Calculated density and mean nearest-neighbour distance of crystals that contain antimony

For 10 crystals that contain antimony, the table gives density and mean nearest-neighbour distance. The values come from MACE-MPA-0 calculations run in MACE 0.3.16. Only the mean atomic mass is not calculated. It is fixed by the formula.

<table>
<tr><th>crystal</th><th>structure</th><th>mean atomic mass (u)</th><th>density (g/cm³)</th><th>mean nearest-neighbour distance (Å)</th></tr>
<tr><td>AlInSb2N4</td><td>P-4m2</td><td>55</td><td>5.65</td><td>2.14</td></tr>
<tr><td>AlGaSbN</td><td>P222_1</td><td>58</td><td>5.23</td><td>2.15</td></tr>
<tr><td>NaHf2SbO6</td><td>I-42m</td><td>60</td><td>7.47</td><td>2.17</td></tr>
<tr><td>KMgSb</td><td>P4/nmm</td><td>62</td><td>3.14</td><td>3.18</td></tr>
<tr><td>Ga2SbP</td><td>Pmn2_1</td><td>73</td><td>4.82</td><td>2.46</td></tr>
<tr><td>Ga2SbP</td><td>Pm</td><td>73</td><td>4.86</td><td>2.46</td></tr>
<tr><td>MnCoSb</td><td>half-Heusler</td><td>79</td><td>7.76</td><td>2.54</td></tr>
<tr><td>GaIn2SbAs2</td><td>Imm2</td><td>95</td><td>5.30</td><td>2.64</td></tr>
<tr><td>AlIn2Sb2As</td><td>F222</td><td>96</td><td>6.32</td><td>2.84</td></tr>
<tr><td>Zr4Sb4C</td><td>I4/mmm</td><td>96</td><td>5.25</td><td>2.67</td></tr>
</table>

On the whole, mean nearest-neighbour distance follows mean atomic mass: where the mean atomic mass is higher, the mean nearest-neighbour distance tends to be larger. The trend does not hold for MnCoSb and KMgSb. Although the mean atomic mass of MnCoSb is higher (79 u versus 62 u), its mean nearest-neighbour distance is smaller (2.54 Å versus 3.18 Å). The mean nearest-neighbour distance is largest for KMgSb and smallest for AlInSb2N4, at 3.18 Å and 2.14 Å respectively.